**Table of effective hole mass and effective electron mass for crystals that contain barium**

This table gives the effective hole mass and effective electron mass of 10 crystals that contain barium. The values come from PBE calculations run in GPAW. Before these calculations, all structures were relaxed with PBEsol. No calculation was needed for the mean atomic mass. The formula determines it.

| crystal | mean atomic mass (u) | hole mass (mₑ) | electron mass (mₑ) |
|---|---|---|---|
| BaHf2PbO6 (Amm2) | 80 | 1.618 | 0.913 |
| Ba3ZrPb2O9 (P-3m1) | 71 | 1.156 | 0.224 |
| BaCaHf2O6 (I-42m) | 63 | 1.253 | 0.974 |
| BaZr2PbO6 (Amm2) | 62 | 1.430 | 0.636 |
| Ba2ZrSnO6 (Fm-3m) | 58 | 1.167 | 0.459 |
| BaSr3Mg2P3Cl3 (Cm) | 54 | 1.077 | 0.316 |
| BaTi2PbO6 (Amm2) | 54 | 0.737 | 0.766 |
| BaHfAl2O6 (R32) | 47 | 1.084 | 0.547 |
| BaTi2SnO6 (Imm2) | 45 | 0.874 | 0.899 |
| BaTi2SnO6 (Amm2) | 45 | 1.014 | 1.039 |

- The largest value of the effective hole mass is 1.618 mₑ, for BaHf2PbO6. The smallest is 0.737 mₑ, for BaTi2PbO6.
- In most cases, the crystal with the larger effective hole mass also has the higher mean atomic mass. Some pairs break this pattern.
- BaZr2PbO6 and Ba3ZrPb2O9 go against this tendency. BaZr2PbO6 has the larger effective hole mass of the two (1.430 mₑ against 1.156 mₑ). Yet its mean atomic mass is lower (62 u against 71 u).
- In the series BaTi2PbO6 0.737 mₑ, BaZr2PbO6 1.430 mₑ, BaHf2PbO6 1.618 mₑ, only one element changes, moving down its group. The effective hole mass increases every time.
- The 3 crystals that contain titanium have a mean effective hole mass of 0.875 mₑ. The other crystals have a mean of 1.255 mₑ.